We calculated the net spin moments per atom for 10 crystals of space group P-3m1 and collected the results in the table below. The method was PBEsol, and the program was GPAW. As a first step, done beforehand, the crystal structures had been relaxed with PBE. Note for beginners: the mean atomic mass was obtained from the chemical formula alone, not from the calculations.

```json
[
  {"crystal": "FePt5", "mean atomic mass (u)": 171.87, "net moment per atom (μB)": 0.594},
  {"crystal": "MnWSb2", "mean atomic mass (u)": 120.57, "net moment per atom (μB)": 0.899},
  {"crystal": "NiCu3Pt2", "mean atomic mass (u)": 106.58, "net moment per atom (μB)": 0.143},
  {"crystal": "CeIn2As2", "mean atomic mass (u)": 103.92, "net moment per atom (μB)": 0.226},
  {"crystal": "Cs2MnAuCl6", "mean atomic mass (u)": 73.04, "net moment per atom (μB)": 0.410},
  {"crystal": "Fe5Ni", "mean atomic mass (u)": 56.32, "net moment per atom (μB)": 2.227},
  {"crystal": "AlCoCu2", "mean atomic mass (u)": 53.25, "net moment per atom (μB)": 0.000},
  {"crystal": "K2CoNiO4", "mean atomic mass (u)": 32.48, "net moment per atom (μB)": 0.128},
  {"crystal": "Na2CoNiO4", "mean atomic mass (u)": 28.45, "net moment per atom (μB)": 0.128},
  {"crystal": "Li2CoNiO4", "mean atomic mass (u)": 24.44, "net moment per atom (μB)": 0.128}
]
```

The net spin moment per atom was largest for Fe5Ni at 2.227 μB and smallest for AlCoCu2 at 0.000 μB. As a rule, a higher mean atomic mass went along with a larger net spin moment per atom in this table. The rule was a tendency, and it had exceptions. The trend breaks for NiCu3Pt2 and Fe5Ni. Although the mean atomic mass of NiCu3Pt2 is higher (106.58 u, compared with 56.32 u for Fe5Ni), the net spin moment per atom of NiCu3Pt2 is smaller (0.143 μB, compared with 2.227 μB).